## Ionisation energy, electron affinity and band gap of sheets that contain selenium

The table lists ionisation energy, electron affinity and band gap for 7 sheets that contain selenium, calculated with revTPSS in VASP. All structures were relaxed with PBE+D3(BJ) before these calculations.

```
crystal                                form  ionisation energy (eV)  electron affinity (eV)  band gap (eV)
GeSn2Se6                           2 layers                     5.9                    5.54            0.3
InSe                               3 layers                     5.6                    4.63            1.0
Ga3In3Te2Se4                   single layer                     5.6                    3.98            1.6
HfSe2         parallel, Se over a deeper Se                     5.5                    5.10            0.5
MoSe2                              2 layers                     5.1                    4.02            1.1
WMoSe4                             2 layers                     5.1                    3.94            1.1
WSe2                               2 layers                     5.0                    3.72            1.3
```

As a rule, the band gap is smaller in crystals whose electron affinity is larger. An exception: Ga3In3Te2Se4 has a larger electron affinity than WMoSe4 (3.98 eV, 3.94 eV), while its band gap of 1.6 eV is larger than the 1.1 eV of WMoSe4.